## Computed volume per atom, density and formation energy, crystals of space group Cm that contain arsenic

Listed below are 6 crystals of space group Cm that contain arsenic with their volume per atom, density and formation energy. All values were calculated with PBE+D4, using CP2K. Calculations of this kind do not show whether all of these crystals can be made. Some exist only on paper.

| crystal | volume per atom (Å³) | density (g/cm³) | formation energy (eV/atom) |
|---|---|---|---|
| In3SbAs2 | 30.9 | 5.525 | -0.1064 |
| Ga5In2Sb5As2 | 28.7 | 5.517 | -0.1086 |
| Ga7SbAs7P | 23.2 | 5.217 | -0.1878 |
| Al3Ga2InAs2P4 | 22.0 | 3.834 | -0.4126 |
| Cu2AuAsSeS3 | 20.2 | 5.896 | -0.1106 |
| Al3Ga4As3N4 | 15.2 | 4.992 | -0.5019 |

In3SbAs2 has the largest volume per atom in the table, at 30.9 Å³, and Al3Ga4As3N4 the smallest, at 15.2 Å³. A larger volume per atom tends to go with a higher formation energy, though not in every case. Ga7SbAs7P goes against this. Its volume per atom is larger than that of Cu2AuAsSeS3 (23.2 Å³ against 20.2 Å³), yet its formation energy is lower (-0.1878 eV/atom against -0.1106 eV/atom).